For each of 11 point defects in crystals that contain germanium, the table records the maximum shift of a host atom and outward shift of the neighbours as calculated with rev-vdW-DF2 in VASP.

| crystal | crystal structure | defect | max. shift of a host atom (Å) | mean outward shift of neighbours (Å) |
|---|---|---|---|---|
| Si7GeC4 | P3m1 | Si vacancy (site 6 of 7), cell of 35 atoms | 1.917 | 0.04 |
| GeSb2Se4 | – | Sb vacancy (site 1 of 2), sheet, cell of 27 atoms | 0.535 | −0.07 |
| Ge4SnTe4Se | R3m | Te vacancy (site 1 of 4), cell of 29 atoms | 0.463 | −0.19 |
| YInGe2Te5 | P3m1 | Ge vacancy (site 1 of 2), cell of 35 atoms | 0.293 | 0.02 |
| Ge3SnSe4 | Pm | Ge vacancy (site 1 of 3), cell of 31 atoms | 0.254 | 0.00 |
| GeSb2Te2S2 | R3m | Ge vacancy, cell of 27 atoms | 0.200 | −0.08 |
| GeBiSb3Te7 | P3m1 | Te vacancy (site 2 of 7), cell of 35 atoms | 0.158 | −0.15 |
| Ge2Sb2Te5 | P-3m1 | Sb-on-Ge antisite, cell of 36 atoms | 0.138 | 0.08 |
| Ge2TeSe | R3m | Ge-on-Se antisite, cell of 28 atoms | 0.117 | −0.08 |
| Ge3SnS4 | Pm | Ge-on-Sn antisite, cell of 32 atoms | 0.111 | −0.09 |
| GeSnO2 | P4/nmm | Ge-on-Sn antisite, −0.75% biaxial strain in the (001) plane, cell of 32 atoms | 0.062 | −0.06 |

The maximum shift of a host atom and the outward shift of the neighbours show no clear relation in this table. The maximum shift of a host atom is largest for the Si vacancy in Si7GeC4 and smallest for the Ge-on-Sn antisite in GeSnO2, the two values being 1.917 Å and 0.062 Å.